We calculated minimum direct gaps for 7 crystals that contain chlorine. The method was PBE+D4 and the program was VASP. The results are collected in the table below. These results rest on structures relaxed with PBEsol, which is another method than the one used here. The mean atomic mass is not a calculated result. It follows directly from the formula of each crystal.

| crystal | mean atomic mass (u) | minimum direct gap (eV) |
|---|---|---|
| CsAuBr2Cl (Cm) | 105 | 0.34 |
| CsCl (P6_3/mmc) | 84 | 4.54 |
| CsCl (rock salt) | 84 | 5.09 |
| KTlCl2 (P-3m1) | 79 | 3.69 |
| CsCl (zinc blende) | 84 | 4.70 |
| BiSeCl (Pnma) | 108 | 1.68 |
| LiInAsCl (R3m) | 58 | 0.96 |

The mean atomic mass and the minimum direct gap show no clear relation in this table.